Table of change in volume per atom and distance to the site's neighbours for point defects in crystals that contain titanium

Here we give the change in volume per atom and distance to the site's neighbours of 17 point defects in crystals that contain titanium. The values come from PET-OMat-S calculations in UPET.

| crystal | crystal structure | defect | change in volume (%) | mean distance to neighbours (Å) |
|---|---|---|---|---|
| Ti2CO | R-3m | 12.5% Hf | 3.194 | 2.21 |
| Ba3ZrTi2O9 | Amm2 | 11.1% P | 10.836 | 2.57 |
| Ti | hcp | 4.17% Hf | 1.149 | 2.95 |
| HfTiN2 | P4/mmm | 6.25% P | 3.382 | 2.40 |
| TiSiC2 | P3m1 | Al-doped, cell of 36 atoms | 0.573 | 2.05 |
| Ti2In5 | P4/mbm | 25% Zr | 2.424 | 3.11 |
| HfTiC2 | Pmmn | Mo-doped, cell of 32 atoms | -0.221 | 2.21 |
| TiHClO | Pmm2 | 12.5% Te | 4.127 | 2.52 |
| Zr2TiNiSi4 | Pm | 6.25% Ga | 0.638 | 2.69 |
| ZrTi3N4 | Pm-3m | Pb-doped, cell of 32 atoms | 2.045 | 2.24 |
| TiWBSe | P-6m2 | I-doped, cell of 32 atoms | 1.906 | 2.88 |
| BaSrTi2O6 | Cm | 8.33% N | 0.713 | 2.04 |
| TiNiSi2 | P4/mmm | Sc-doped, cell of 32 atoms | 1.165 | 2.68 |
| Ti2Ni | antifluorite | Pt-doped, cell of 24 atoms | 1.792 | 2.63 |
| TiNi3As4 | P-3m1 | Hf-doped, cell of 32 atoms | 1.112 | 2.72 |
| Ti2Pt2SiGe | P-4m2 | 25% Ta, −0.75% biaxial strain in the (001) plane | 1.013 | 2.55 |
| Ti3Ir | Pm-3n | Fe-doped, cell of 32 atoms | -0.708 | 2.77 |

The change in volume per atom ranges from -0.708 % for Fe-doped Ti3Ir to 10.836 % for Ba3ZrTi2O9 with 11.1% P. The distance to the site's neighbours does not follow the change in volume per atom in any clear way here. The mean change in volume per atom is 4.718 % for the 4 crystals that contain oxygen, and 1.252 % for the rest.